Below you'll find Poisson's ratio and volume per atom of 9 crystals that contain strontium, as calculated with PBE+D3(BJ) in VASP.

```
crystal          Poisson's ratio  volume per atom (Å³)
Sr2I3Br (P3m1)            0.2935                  42.4
SrHgPBr (Pmm2)            0.2762                  29.3
SrO (rock salt)           0.2318                  17.2
SrH2 (fluorite)           0.2203                  16.3
Sr3MgO4 (Pm-3m)           0.2301                  15.7
SrCaH4 (P4/mmm)           0.2176                  14.5
SrCaH4 (P4/nmm)           0.2197                  14.5
SrMgO2 (P4/mmm)           0.2253                  14.0
SrMg3O4 (Pm-3m)           0.2135                  11.9
```

In general, a larger volume per atom comes with a higher Poisson's ratio in this table. Not every crystal follows the trend. For SrCaH4 (P4/mmm) the volume per atom is 14.5 Å³, larger than the 14.0 Å³ of SrMgO2, and still its Poisson's ratio (0.2176) is lower than that of SrMgO2 (0.2253). Averaged over the 3 crystals that contain hydrogen, the Poisson's ratio is 0.2192, compared with 0.2451 for the rest.